The mean nearest-neighbour distance and density of states near the Fermi level of 9 crystals of space group Pm-3m were calculated with WC in SIESTA 5.4.2 and are tabulated below. The column for mean atomic mass reflects the formula alone, not the calculations.

```
crystal  mean nearest-neighbour distance (Å)  mean atomic mass (u)  DOS within 0.2 eV of the Fermi level (states/eV per atom)
Ti3AlC                                 2.249                    37                                                        0.6
Ti3NbN4                                2.137                    37                                                        0.4
AlFe3C                                 2.016                    41                                                        0.9
HfTi3N4                                2.154                    47                                                        0.4
Co3SnC                                 2.065                    62                                                        0.8
HfNb3N4                                2.213                    64                                                        0.5
HfIn3N4                                2.349                    72                                                        0.3
Sn                                     3.051                   119                                                        0.6
Sb                                     3.076                   122                                                        0.5
```

A larger mean nearest-neighbour distance tends to go with a higher mean atomic mass. The tendency does not hold for Ti3AlC and Co3SnC: the mean nearest-neighbour distance of Ti3AlC is larger (2.249 Å against 2.065 Å), while its mean atomic mass is lower (37 u against 62 u). The largest mean nearest-neighbour distance, 3.076 Å, belongs to Sb, the smallest, 2.016 Å, to AlFe3C.